Here are calculated values for 10 crystals of three elements, covering mean nearest-neighbour distance, density and band gap, obtained with PBE+D3(BJ) using CP2K 2026.2.

| crystal | mean nearest-neighbour distance (Å) | density (g/cm³) | band gap (eV) |
|---|---|---|---|
| Ca2SiO4 (P2_1/c) | 1.833 | 3.01 | 4.8 |
| K3TeH (Pm-3m) | 2.856 | 2.78 | 3.1 |
| SnSiO4 (C222_1) | 1.689 | 3.76 | 3.0 |
| Ca2NF (P-3m1) | 2.446 | 2.99 | 1.7 |
| Al2BAs3 (P3m1) | 2.265 | 4.06 | 0.4 |
| Si3GeC2 (P3m1) | 1.971 | 3.92 | 0.0 |
| Ag2HgBi (F-43m) | 3.062 | 11.75 | 0.0 |
| CuSnO2 (Pm) | 2.090 | 6.18 | 0.0 |
| ZnSnAs2 (P3m1) | 2.522 | 5.42 | 0.0 |
| SrInPb (Pnma) | 3.208 | 7.12 | 0.0 |

The band gap and the density broadly run against each other here: where the first is larger, the second is usually lower. This does not hold for Ca2SiO4 and K3TeH: the band gap of Ca2SiO4 is larger (4.8 eV compared with 3.1 eV), but its density is higher, 3.01 g/cm³ against 2.78 g/cm³. For the 3 crystals that contain silicon, the mean band gap is 2.6 eV. The rest of the table averages 0.7 eV.